Calculated minimum optical phonon frequency, elastic constant C33 and mean nearest-neighbour distance of crystals of three elements

The entries in the table are the minimum optical phonon frequency, elastic constant C33 and mean nearest-neighbour distance of 9 crystals of three elements, computed with PBEsol in GPAW 26.7.0.

```
crystal  structure  min. optical phonon at Γ (cm⁻¹)  C33 (GPa)  mean nearest-neighbour distance (Å)
SrCaO2       P-6m2                              147        270                                2.455
TiAl5Ir     P4/mmm                              143        221                                2.583
NiRu2Mo      P-6m2                              108        494                                2.580
ZnSiO3         R32                               90        427                                1.842
LaAlGa       P-6m2                               74         81                                2.789
InAsS4         I-4                               69         30                                2.239
MgMnTe2       P3m1                               34         59                                2.717
Hg4TeS3       P3m1                               15         85                                2.582
CdSe3C        R-3c                              −55         46                                2.038
```

Crystals with a higher minimum optical phonon frequency tend to have a higher elastic constant C33 as well, although the trend is not without exceptions. SrCaO2 and NiRu2Mo go against this trend. SrCaO2 has the higher minimum optical phonon frequency of the two (147 cm⁻¹ against 108 cm⁻¹), yet its elastic constant C33, 270 GPa, is lower than that of NiRu2Mo, 494 GPa. One more exception involves TiAl5Ir and ZnSiO3. If we compare the two, the minimum optical phonon frequency of TiAl5Ir is higher, 143 cm⁻¹ against 90 cm⁻¹. Its elastic constant C33, however, is lower: 221 GPa for TiAl5Ir and 427 GPa for ZnSiO3.

When reading the phonon table, keep in mind that a negative value is the usual way of writing an imaginary frequency. Even a single one is enough to conclude that the structure is not stable in this form.